### Computed elastic constants C44 for crystals that contain nitrogen

The following table holds elastic constants C44 of 16 crystals that contain nitrogen, as computed with MACE-MPA-0 in MACE 0.3.16. The column of mean atomic mass comes from the chemical formula alone.

| crystal | mean atomic mass (u) | C44 (GPa) |
|---|---|---|
| TiTaNb2N4 (R-3m) | 59 | 150.5 |
| TiN (NiAs type) | 31 | 135.6 |
| ZrRuMo4N6 (P3m1) | 55 | 132.8 |
| YN (rock salt) | 51 | 127.3 |
| W2N (P-31m) | 127 | 125.2 |
| HfTi3N4 (Pm-3m) | 47 | 121.0 |
| TaCrN2 (P-6) | 65 | 94.6 |
| ZrCrMoN3 (P3m1) | 47 | 92.3 |
| In4CN3 (Pm-3m) | 64 | 90.6 |
| HfAlN (P31m) | 73 | 49.2 |
| ScInN2 (P-4m2) | 47 | 48.4 |
| MoN (NiAs type) | 55 | 47.7 |
| ZrRuN2 (P4/mmm) | 55 | 44.2 |
| W2MoN3 (I4/mmm) | 84 | 39.0 |
| Ba2ZrHfN4 (P4mm) | 75 | 36.5 |
| ScV4N5 (P4/mmm) | 32 | 7.7 |

TiTaNb2N4 has the highest elastic constant C44 in the table, at 150.5 GPa, and ScV4N5 the lowest, at 7.7 GPa. We find no clear link between the mean atomic mass and the elastic constant C44 for these crystals. The 3 crystals that contain titanium have a mean elastic constant C44 of 135.7 GPa. The others average 72.0 GPa.